# Computed volume per atom and density for crystals that contain aluminium

The volume per atom and density shown here for 12 crystals that contain aluminium come from LDA calculations run in VASP. No calculation is needed for the mean atomic mass, since the formula fixes it.

\begin{tabular}{lrrr}
\hline
crystal & volume per atom (Å³) & mean atomic mass (u) & density (g/cm³) \\
\hline
Al3Ni5 (Cmmm) & 10.96 & 46.8 & 7.09 \\
TiAl (CsCl type) & 15.27 & 37.4 & 4.07 \\
Mg5Al3 (R-3m) & 19.14 & 25.3 & 2.20 \\
Al2O3 (Pnnm) & 13.16 & 20.4 & 2.57 \\
AlFe (CsCl type) & 11.18 & 41.4 & 6.15 \\
AlNi (rock salt) & 13.40 & 42.8 & 5.31 \\
YbAl3 (Cu3Au type) & 17.80 & 63.5 & 5.92 \\
YAlCu (P-62m) & 17.98 & 59.8 & 5.52 \\
SrAl2 (P4/nmm) & 24.74 & 47.2 & 3.17 \\
NaAl (CsCl type) & 21.76 & 25.0 & 1.91 \\
AlCo (rock salt) & 12.84 & 43.0 & 5.55 \\
AlP (wurtzite) & 20.07 & 29.0 & 2.40 \\
\hline
\end{tabular}

SrAl2 comes out on top for volume per atom with 24.74 Å³, while Al3Ni5 sits at the bottom with 10.96 Å³. Crystals with a larger volume per atom tend to have a lower density. Not every pair fits. The volume per atom of YAlCu is larger than that of Al2O3 (17.98 Å³ against 13.16 Å³), and still the density of YAlCu is higher (5.52 g/cm³ against 2.57 g/cm³). Why is YAlCu denser than Al2O3 when its volume per atom is larger? Its mean atomic mass is 59.8 u, against 20.4 u for Al2O3. Density is that mass divided by the volume per atom, so the heavier atoms decide it. SrAl2 and Mg5Al3 also go against the trend. SrAl2 has the larger volume per atom (24.74 Å³ against 19.14 Å³), yet its density is higher (3.17 g/cm³ against 2.20 g/cm³). SrAl2 has the larger volume per atom but is still the denser of the two. Its atoms are heavier on average, at 47.2 u compared with 25.3 u for Mg5Al3. Because density is mean atomic mass divided by volume per atom, that is enough to put SrAl2 ahead. Al2O3 and AlNi have nearly the same volume per atom (13.16 Å³ and 13.40 Å³), but clearly different values of density: 2.57 g/cm³ and 5.31 g/cm³.